# Films with (11-20) faces: calculated mean nearest-neighbour distance and surface energy

The mean nearest-neighbour distance and surface energy given here for 10 films with (11-20) faces are results of Tersoff calculations run in LAMMPS.

| crystal | crystal structure | film | mean nearest-neighbour distance (Å) | surface energy (J/m²) |
|---|---|---|---|---|
| GaAs(11-20) | wurtzite | 6.0 Å | 2.438 | 0.9 |
| Si9C(11-20) | R3m | 7.4 Å | 2.160 | 1.0 |
| Si7C(11-20) | P3m1 | 9.1 Å | 2.157 | 0.8 |
| Si3C(11-20) | R3m | 8.5 Å | 1.994 | 0.9 |
| Si2C(11-20) | P3m1 | 4.8 Å | 1.939 | 1.6 |
| ZnO(11-20) | wurtzite | 8.2 Å | 1.929 | 0.6 |
| Si5C3(11-20) | P3m1 | 6.3 Å | 1.848 | 1.7 |
| SiC(11-20) | R3m | 6.2 Å | 1.741 | 2.3 |
| SiC2(11-20) | P-3m1 | 7.3 Å | 1.608 | 1.4 |
| SiC7(11-20) | P3m1 | 6.6 Å | 1.576 | 0.7 |

No clear trend links the mean nearest-neighbour distance to the surface energy here. A similar mean nearest-neighbour distance does not imply a similar surface energy: Si2C(11-20) and ZnO(11-20) have mean nearest-neighbour distances of 1.939 Å and 1.929 Å but surface energies of 1.6 J/m² and 0.6 J/m².